Results for crystals of space group Cmcm that contain hydrogen: density of states near the Fermi level, band gap, density and mean nearest-neighbour distance

This table holds density of states near the Fermi level, band gap, density and mean nearest-neighbour distance for 8 crystals of space group Cmcm that contain hydrogen. The values come from PBEsol calculations run in GPAW.

| crystal | DOS within 0.2 eV of the Fermi level (states/eV per atom) | band gap (eV) | density (g/cm³) | mean nearest-neighbour distance (Å) |
|---|---|---|---|---|
| SiH4 | 0.13 | 0.00 | 1.567 | 1.057 |
| GeH4 | 0.14 | 0.00 | 3.237 | 1.070 |
| SnH4 | 0.15 | 0.00 | 4.009 | 1.109 |
| PbH4 | 0.15 | 0.00 | 6.157 | 1.128 |
| MgTiH3 | 0.33 | 0.00 | 2.829 | 1.874 |
| NiHS2 | 0.31 | 0.00 | 3.713 | 1.925 |
| MgHfH3 | 0.24 | 0.00 | 6.796 | 1.959 |
| MgSnH3 | 0.18 | 0.00 | 4.034 | 2.015 |

The mean nearest-neighbour distance and the density of states near the Fermi level tend to rise together: a larger mean nearest-neighbour distance usually comes with a higher density of states near the Fermi level. An exception appears with MgSnH3 (mean nearest-neighbour distance 2.015 Å, density of states near the Fermi level 0.18 states/eV per atom) and MgTiH3 (mean nearest-neighbour distance 1.874 Å, density of states near the Fermi level 0.33 states/eV per atom): the crystal with the larger mean nearest-neighbour distance, MgSnH3, has the lower density of states near the Fermi level. The mean nearest-neighbour distance grows steadily along SiH4 1.057 Å, GeH4 1.070 Å, SnH4 1.109 Å, PbH4 1.128 Å, where a single element is replaced by the next one down its group.